We calculated the ionisation energy and minimum direct gap of 9 films that contain tellurium with HSE06@PBE, using GPAW 26.7.0, and collect the values below. Before these calculations, all structures were relaxed with a different method, PBEsol.

```
crystal          crystal structure   film  ionisation energy (eV)  minimum direct gap (eV)
Zn2TeS(11-20)                 P3m1  4.0 Å                     6.5                     3.88
GeTe2O6(010)                P2_1/c  6.9 Å                     7.4                     3.77
Zn2TeSe(100)                Pmn2_1  8.3 Å                     6.1                     3.00
ZnTe(11-20)               wurtzite  8.6 Å                     5.8                     2.98
Zn3Te2Se(100)                 Imm2  6.3 Å                     5.9                     2.76
K4TeSe(11-20)                 R-3m  5.6 Å                     4.1                     2.56
MgCd2Te3(010)                 Imm2  6.9 Å                     6.0                     2.54
TlBiTeSe(11-20)                R3m  8.7 Å                     4.8                     1.51
Ge3Te2S(010)                    Cm  6.1 Å                     4.9                     1.01
```

Crystals with a higher ionisation energy mostly have a larger minimum direct gap as well. MgCd2Te3(010) and ZnTe(11-20) go against this tendency. MgCd2Te3(010) has the higher ionisation energy (6.0 eV against 5.8 eV), yet its minimum direct gap, 2.54 eV, is smaller than that of ZnTe(11-20), 2.98 eV. No crystal in the table exceeds the ionisation energy of GeTe2O6(010), and none falls below that of K4TeSe(11-20).